Crystals that contain oxygen: band gaps

For 11 crystals that contain oxygen, the band gaps were calculated with VASP at the r2SCAN level and are given in the table. The geometries were taken from earlier relaxations with PBEsol. The column of mean atomic mass is derived from the formula of each crystal rather than calculated.

```
crystal	structure	band gap (eV)	mean atomic mass (u)
Mg4CuO5	I4/mmm	0.00	24
YAl3O6	R3	5.87	27
AlCuO2	R-3m	2.28	31
V2PNO	P2/m	0.00	33
CuScO2	R-3m	2.54	35
MoTe2O9	P4/mmm	0.00	41
CrWO4	P-42_1m	0.42	50
La2YScO6	P4/mmm	2.32	51
LuNbO4	C2/c	3.98	55
La4NiCuO8	Cmmm	0.00	58
BaSrZrHfO6	P4/mmm	3.90	59
```

Comparing the mean atomic mass with the band gap for these crystals gives no clear relation.